Computed net spin moment per atom and band gap on the k-point mesh across crystals that contain nickel

This brief covers 11 crystals that contain nickel. Their net spin moment per atom and band gap on the k-point mesh were calculated with PBE+U, run in VASP 6.6.1. Zero stands for any gap under 0.1 eV. The mean atomic mass is fixed by the formula and does not depend on the calculations.

```
crystal      structure  net moment per atom (μB)  gap on the k-point mesh (eV)  mean atomic mass (u)
Li3Ni2SbO6        C2/m                       0.3                           2.8                    30
RbMgNiF6          Imma                       0.0                           2.1                    31
V3Fe2NiO8           Cm                       0.1                           1.2                    32
Ca2NiMoO6        Fm-3m                       0.0                           2.6                    33
MgNiAgF6         P-31c                       0.3                           0.0                    34
ScNi6O8            P-1                       0.5                           0.0                    35
EuYNi2B8        I4/mmm                       0.6                           0.0                    37
Al2Ni2Bi2O9       Pbam                       0.1                           0.2                    49
Tl2Ni2Si2O7       Ama2                       0.3                           2.8                    53
Gd3Ni7B2      P6_3/mmc                       1.8                           0.0                    75
GdNi5Pb       P6_3/mmc                       0.9                           0.0                    94
```

The 6 crystals that contain oxygen have a mean net spin moment per atom of 0.2 μB, against 0.7 μB for the others. On the whole, the net spin moment per atom rises with the mean atomic mass.

Compare Ca2NiMoO6 with Li3Ni2SbO6: the mean atomic mass is 33 u against 30 u, so higher for Ca2NiMoO6, while the net spin moment per atom of Ca2NiMoO6 is smaller, 0.0 μB against 0.3 μB. Similarly, Al2Ni2Bi2O9 has a higher mean atomic mass than MgNiAgF6, at 49 u compared with 34 u, while its net spin moment per atom is smaller, at 0.1 μB compared with 0.3 μB.

Calculations of this kind do not show whether all of these crystals can be made, and some exist only on paper.